The effective hole masses shown in the table for 18 crystals that contain selenium are not measured but computed, using r2SCAN as implemented in the unnamed plane-wave code. The mean atomic mass requires no calculation of the crystal at all, since it follows from the formula.

\begin{tabular}{lrr}
\hline
crystal & hole mass (mₑ) & mean atomic mass (u) \\
\hline
Cd6Te3Se2S (Cm) & 0.266 & 104 \\
Hf3TiSe8 (P1) & 0.337 & 101 \\
Zn4CdTe4Se (Imm2) & 0.254 & 96 \\
Mg2Hg2TeSe2S (Pm) & 0.195 & 96 \\
Zn3CdTe2Se2 (Cmm2) & 0.245 & 90 \\
Cd3Se2S (Cc) & 0.271 & 88 \\
Ba4ZnCd3Se4O4 (Pm) & 0.488 & 83 \\
Y2Se3 (Immm) & 0.408 & 83 \\
BeAg2SnSe4 (I-4) & 0.347 & 82 \\
Al2GaAg3Se6 (C2) & 0.334 & 77 \\
ZnSe (P6\_3mc) & 0.302 & 72 \\
CaMgGaAgSe4 (I-4) & 1.996 & 70 \\
MgTiSe3 (R-3) & 0.359 & 62 \\
Al3CuAs2Se2 (P-4m2) & 0.499 & 57 \\
Mg5ZnSe6 (P4/mmm) & 0.510 & 55 \\
Zn2BeSe2S (P3m1) & 0.359 & 55 \\
Mg4TeSe2S (P3m1) & 0.532 & 52 \\
Mg6Se5S (P-62m) & 0.502 & 48 \\
\hline
\end{tabular}

Of all the crystals in the table, CaMgGaAgSe4 has the largest effective hole mass, at 1.996 mₑ, whereas Mg2Hg2TeSe2S has the smallest effective hole mass, at 0.195 mₑ. The table suggests that the effective hole mass runs against the mean atomic mass, so that a higher mean atomic mass generally goes along with a smaller effective hole mass.

Compare Ba4ZnCd3Se4O4 with ZnSe: Ba4ZnCd3Se4O4 has the higher mean atomic mass, 83 u against 72 u, while its effective hole mass of 0.488 mₑ is larger than the 0.302 mₑ of ZnSe. CaMgGaAgSe4 and Zn2BeSe2S also do not follow the pattern, since CaMgGaAgSe4 has the higher mean atomic mass of the two, 70 u to 55 u, while its effective hole mass of 1.996 mₑ is larger than the 0.359 mₑ of Zn2BeSe2S.